## Formation energy, density and volume per atom of crystals that contain tantalum

Using VASP at the PBE level, the formation energy, density and volume per atom were computed for 7 crystals that contain tantalum, and the table below reports them.

```
crystal         structure  formation energy (eV/atom)  density (g/cm³)  volume per atom (Å³)
TaSi2Ge2C            P3m1                      0.3134              6.1                 18.00
TiTaAl2              P3m1                     -0.0578              6.8                 17.16
Ta3S2O2                Pm                     -1.3240              9.0                 16.92
TaAl5                R-3c                     -0.1966              5.3                 16.34
Ba3SrTa2In2O12       I4mm                     -2.6032              7.2                 14.74
TaAlO4             Cmc2_1                     -2.7209              6.1                 12.25
ZrTa3C4             Pm-3m                     -0.7217             12.2                 11.61
```

Among all entries, TaSi2Ge2C shows the largest volume per atom and ZrTa3C4 the smallest volume per atom, with values of 18.00 Å³ and 11.61 Å³ respectively. Comparing the columns shows that a larger volume per atom mostly accompanies a higher formation energy, even if the pattern has exceptions. The comparison between ZrTa3C4 and Ba3SrTa2In2O12 departs from this pattern, since ZrTa3C4 has the higher formation energy, -0.7217 eV/atom against -2.6032 eV/atom, while its volume per atom is smaller, 11.61 Å³ against 14.74 Å³.